## Calculated effective electron mass, mean nearest-neighbour distance, density and band gap for crystals that contain aluminium

This page collects the calculated effective electron mass, mean nearest-neighbour distance, density and band gap of 11 crystals that contain aluminium, obtained with PBEsol in SIESTA.

| crystal | electron mass (mₑ) | mean nearest-neighbour distance (Å) | density (g/cm³) | band gap (eV) |
|---|---|---|---|---|
| LaYAl2O6 (P4/mmm) | 0.48 | 2.018 | 6.029 | 3.07 |
| AlGaIn2O6 (Cm) | 0.23 | 1.886 | 5.724 | 1.83 |
| Y2Sc2AlInN6 (C2) | 0.37 | 2.192 | 5.617 | 0.93 |
| Ca2TaAlO6 (P4/mmm) | 0.39 | 2.039 | 5.518 | 1.61 |
| Al2Ga2BiAs3 (Fmm2) | 0.03 | 2.504 | 5.173 | 0.32 |
| AlGa2N3 (Imm2) | 0.21 | 1.914 | 5.162 | 2.51 |
| AlGa2Ag3S6 (P31m) | 0.33 | 2.420 | 5.101 | 0.97 |
| Al2GaAs3 (Imm2) | 0.08 | 2.471 | 4.147 | 1.39 |
| Al2SiGeO7 (Cm) | 0.43 | 1.718 | 3.806 | 3.39 |
| Al2Ga4AsP5 (Pmm2) | 0.36 | 2.383 | 3.711 | 1.38 |
| ScAl2B3N6 (P31m) | 0.80 | 1.661 | 3.377 | 3.46 |

The effective electron mass ranges from 0.03 mₑ for Al2Ga2BiAs3 to 0.80 mₑ for ScAl2B3N6. In most cases, a crystal with a larger effective electron mass has a smaller mean nearest-neighbour distance. Y2Sc2AlInN6 and AlGaIn2O6 are an exception. With 0.37 mₑ against 0.23 mₑ, Y2Sc2AlInN6 has the larger effective electron mass, yet its mean nearest-neighbour distance of 2.192 Å is larger than the 1.886 Å of AlGaIn2O6. Averaged over the 6 crystals that contain gallium, the effective electron mass is 0.21 mₑ. For the others it is 0.49 mₑ.